Table of minimum optical phonon frequency, maximum zone-centre phonon frequency without LO shift and band gap for crystals that contain aluminium

This entry lists 13 crystals that contain aluminium together with their minimum optical phonon frequency, maximum zone-centre phonon frequency without LO shift and band gap, which I obtained from r2SCAN calculations in the unnamed code. The mean atomic mass is not a result of the calculations. It follows directly from the formula.

```
crystal      structure  mean atomic mass (u)  min. optical phonon at Γ (cm⁻¹)  max. phonon at Γ, no LO shift (cm⁻¹)  band gap (eV)
AlSb          wurtzite                    74                               51                                324.91          1.400
AlCu2Au        Heusler                    88                              153                                240.20          0.000
Al6Ag              R-3                    39                              107                                304.12          0.000
Al2Cu2SeS3          C2                    45                               75                                436.64          2.019
Al2InP3           P3m1                    44                               69                                444.43          1.591
Al6SbP5           P3m1                    37                               47                                474.40          0.455
AlInCu2SeS3         P1                    56                               69                                421.55          1.029
Al5RhMo2        P4/mmm                    54                              100                                375.48          0.000
Al2CuAu           P3m1                    79                               71                                347.14          0.000
ScAlSi2O7           C2                    22                              110                               1102.96          5.182
Al2In4As5P        P3m1                    77                               32                                424.68          0.821
AlPt              R-3m                   111                              165                                310.72          0.000
Al4SbAs2P          R3m                    51                               53                                439.21          0.788
```

There is a tendency for the band gap to be larger in crystals whose maximum zone-centre phonon frequency without LO shift is higher, but it does not hold for every pair. An exception I find is Al6SbP5, whose maximum zone-centre phonon frequency without LO shift (474.40 cm⁻¹) is higher than that of AlSb (324.91 cm⁻¹) while its band gap (0.455 eV) is smaller than that of AlSb (1.400 eV). A further exception appears when I compare Al4SbAs2P with AlInCu2SeS3. Al4SbAs2P has the higher maximum zone-centre phonon frequency without LO shift of the two, 439.21 cm⁻¹ against 421.55 cm⁻¹, yet the band gap of Al4SbAs2P is smaller, with 0.788 eV against 1.029 eV for AlInCu2SeS3.